Density and volume per atom in a set of crystals that contain nitrogen

This section reports calculated density and volume per atom for 7 crystals that contain nitrogen. All values come from revTPSS calculations carried out in VASP.

```
crystal,structure,density (g/cm³),volume per atom (Å³)
GaN,rock salt,7.32,9.5
TiNbCrN3,P3m1,6.71,9.7
TiNbMoN3,P3m1,7.65,10.1
TiNbWN3,P3m1,10.03,10.1
TaNb2N3,P-6m2,10.32,11.0
TaN,P-62m,14.22,11.4
AlGa2AsN2,P3m1,5.17,14.4
```

At 14.4 Å³, the volume per atom of AlGa2AsN2 exceeds that of every other entry, and at 9.5 Å³, the volume per atom of GaN is below all the rest. There is no evident trend linking the density to the volume per atom across these entries.

Density equals mean atomic mass over volume per atom. When these are given in u and Å³ respectively, the result is multiplied by 1.6605 to express it in g/cm³. A mean volume per atom of 10.0 Å³ is found for the 3 crystals that contain titanium, and one of 11.6 Å³ for those that do not.